# Calculated density of states near the Fermi level and work function of films that contain carbon

Using GPAW, the density of states near the Fermi level and work function were calculated at the MS2 level for 9 films that contain carbon, and the values are summarised in the following table. The geometries were taken from earlier relaxations performed with PBE.

```
crystal          crystal structure                     film  DOS within 0.2 eV of the Fermi level (states/eV per atom)  work function (eV)
Ta2Nb3C5(001)                    –  11 Å, Ta at the surface                                                      0.378               3.693
Hf2TiCN2(10-10)              P-3m1                   11.0 Å                                                      0.320               3.723
ZrTiC2(001)                      –   9 Å, Ti at the surface                                                      0.136               4.706
ZrTaCN(11-20)                  R3m                    9.6 Å                                                      0.286               3.295
ZrC(001)                         –   9 Å, Zr at the surface                                                      0.137               3.925
Ta2NbC3(010)                  Immm                    9.0 Å                                                      0.323               3.534
ZrHfC2(001)                      –   9 Å, Hf at the surface                                                      0.139               4.125
ZrNbC2(001)                      –   9 Å, Nb at the surface                                                      0.196               3.904
NbC(001)                         –  11 Å, Nb at the surface                                                      0.352               3.605
```

Broadly speaking, the density of states near the Fermi level and the work function move in opposite directions: where the former is higher, the latter is usually smaller. Ta2Nb3C5(001) and ZrTaCN(11-20) depart from this pattern: with 0.378 states/eV per atom against 0.286 states/eV per atom, Ta2Nb3C5(001) has the higher density of states near the Fermi level, yet its work function of 3.693 eV is larger than the 3.295 eV found for ZrTaCN(11-20). The mean density of states near the Fermi level is 0.179 states/eV per atom for the 5 crystals that contain zirconium and 0.343 states/eV per atom for those that do not.